Listed here are 17 films that contain arsenic with their mean nearest-neighbour distance and surface energy. I obtained every value from MACE-MPA-0 calculations run in MACE 0.3.16.

| crystal | crystal structure | film | mean nearest-neighbour distance (Å) | surface energy (J/m²) |
|---|---|---|---|---|
| AlGa2As2N(010) | Imm2 | 3.8 Å | 2.1457 | 0.4 |
| In2AsN(11-20) | P3m1 | 3.9 Å | 2.2249 | 0.3 |
| CaNi2As2(100) | I4/mmm | 4.1 Å | 2.4075 | 0.8 |
| Fe2As(100) | P4/nmm | 8.9 Å | 2.4329 | 1.1 |
| Al4SbAs2P(11-20) | R3m | 10.2 Å | 2.4336 | 0.6 |
| GaCuPtAs(11-20) | P3m1 | 7.6 Å | 2.4381 | 0.7 |
| AlAs(110) | zinc blende | 10.1 Å | 2.4487 | 0.7 |
| Al2GaAs3(100) | I-4m2 | 8.0 Å | 2.4564 | 0.6 |
| MoAs(11-20) | P6_3/mmc | 5.0 Å | 2.4853 | 1.3 |
| Ca3AsN(001) | Pnma | 13.3 Å | 2.4887 | 0.8 |
| GaInAs2(11-20) | P3m1 | 6.3 Å | 2.5128 | 0.4 |
| LiGaAsI(11-20) | R3m | 10.4 Å | 2.5386 | 0.3 |
| MgSnAs2(11-20) | R3m | 6.4 Å | 2.6104 | 0.5 |
| In3SbAsP(010) | Cm | 8.9 Å | 2.6138 | 0.4 |
| BaRu2As2(101) | I4/mmm | 7.8 Å | 2.6175 | 1.1 |
| Nb2As3P(100) | C2/m | 4.6 Å | 2.6431 | 0.9 |
| GaIn2Sb2As(010) | Imm2 | 13.5 Å | 2.6682 | 0.4 |

Of all entries, GaIn2Sb2As(010) shows the largest mean nearest-neighbour distance (2.6682 Å) and AlGa2As2N(010) the smallest (2.1457 Å). I see no clear relation between surface energy and mean nearest-neighbour distance in this table.